Table of ionisation energy, band gap and electron affinity for films with (11-20) faces

We now look at 11 films with (11-20) faces. Their ionisation energy, band gap and electron affinity, as given below, come from HSE06@PBE calculations carried out in GPAW. All structures had first been relaxed with PBEsol, and the calculations were then done on those structures.

```
crystal          crystal structure             film  ionisation energy (eV)  band gap (eV)  electron affinity (eV)
BaTlSiH(11-20)                P3m1            9.0 Å                    4.00           0.85                    3.15
Pb2SeS(11-20)                 P3m1           10.1 Å                    4.75           1.98                    2.77
GeTe(11-20)                    R3m           16.6 Å                    4.81           0.89                    3.92
GeSe(11-20)                    R3m            7.8 Å                    5.06           1.12                    3.95
GeSiC2(11-20)                  R3m  9.5 Å, H-capped                    5.35           3.06                    2.30
Al3SbAs2(11-20)               P3m1           10.3 Å                    5.38           1.10                    4.28
GaAs(11-20)               wurtzite           10.0 Å                    5.45           1.80                    3.65
LaLuY2O6(11-20)               P3m1            3.7 Å                    5.79           4.34                    1.45
GaAlAs2(11-20)                 R3m            4.0 Å                    5.82           2.39                    3.43
ZnCdSe2(11-20)                P3m1            4.1 Å                    6.62           3.30                    3.32
Na3YCl6(11-20)                 R-3            3.5 Å                    7.73           5.76                    1.97
```

Na3YCl6(11-20) has the highest ionisation energy of the table, 7.73 eV. At the other end is BaTlSiH(11-20), with 4.00 eV. Crystals with a larger band gap mostly have a higher ionisation energy as well, although this is a tendency rather than a strict rule. Compare Pb2SeS(11-20) with Al3SbAs2(11-20). Although the band gap of Pb2SeS(11-20) (1.98 eV) is larger than that of Al3SbAs2(11-20) (1.10 eV), the ionisation energy of Pb2SeS(11-20) (4.75 eV) is lower than that of Al3SbAs2(11-20) (5.38 eV). GeSiC2(11-20) and GaAs(11-20) form a further exception. The band gap of GeSiC2(11-20) is larger (3.06 eV against 1.80 eV for GaAs(11-20)), while the ionisation energy of GeSiC2(11-20) is lower, with 5.35 eV against 5.45 eV.